Below are 18 crystals of four elements. Their volume per atom and density were calculated with SevenNet-l3i5. The program was SevenNet 0.13.0. The mean atomic mass was not calculated. It is taken from the formula.

```
crystal,structure,mean atomic mass (u),volume per atom (Å³),density (g/cm³)
CoNiIrMo,Pmmm,101.4,12.84,13.1
AlGaAg2Se4,I-4,78.5,25.63,5.1
KHf2FeO6,Amm2,54.8,14.03,6.5
ScGaIn2N4,R-3m,50.0,11.93,7.0
Fe6Ni3IrRu2,Cmmm,75.5,12.17,10.3
NaBiBr2F2,P4mm,71.6,19.78,6.0
Bi2SeCl2O,P-4m2,97.3,23.57,6.9
Ba3SrSn4O12,Im-3m,58.3,14.49,6.7
Ti2NbPbO6,R32,49.2,12.07,6.8
LuTa2AlO8,P2,57.7,11.55,8.3
ScAlInN3,Imm2,38.1,11.09,5.7
Cu8SeSO2,F-43m,54.3,16.85,5.4
MnGe4Te3Se2,I4mm,88.6,25.21,5.8
GaInAsP,Cm,72.6,25.04,4.8
La2TiNiO6,Fm-3m,48.0,12.17,6.6
Al2Ga3Sb4P,Imm2,78.1,27.65,4.7
Ba3RuSn2O9,P-3m1,59.6,14.38,6.9
La2ScGaO6,P4/mmm,48.8,12.75,6.4
```

Al2Ga3Sb4P has the largest volume per atom, with 27.65 Å³. ScAlInN3 has the smallest, with 11.09 Å³. As a rule, a larger volume per atom goes with a higher mean atomic mass in this table.

Compare Cu8SeSO2 with Fe6Ni3IrRu2. Cu8SeSO2 has a volume per atom of 16.85 Å³, Fe6Ni3IrRu2 one of 12.17 Å³. Still, Cu8SeSO2 has a lower mean atomic mass, with 54.3 u against 75.5 u. Compare GaInAsP with CoNiIrMo. The volume per atom is 25.04 Å³ for GaInAsP and 12.84 Å³ for CoNiIrMo. GaInAsP thus has the larger volume per atom. Its mean atomic mass is nevertheless lower, with 72.6 u versus 101.4 u. This is another exception. Compare CoNiIrMo with La2ScGaO6. The volume per atom is almost equal, 12.84 Å³ against 12.75 Å³. The mean atomic mass is not, 101.4 u against 48.8 u.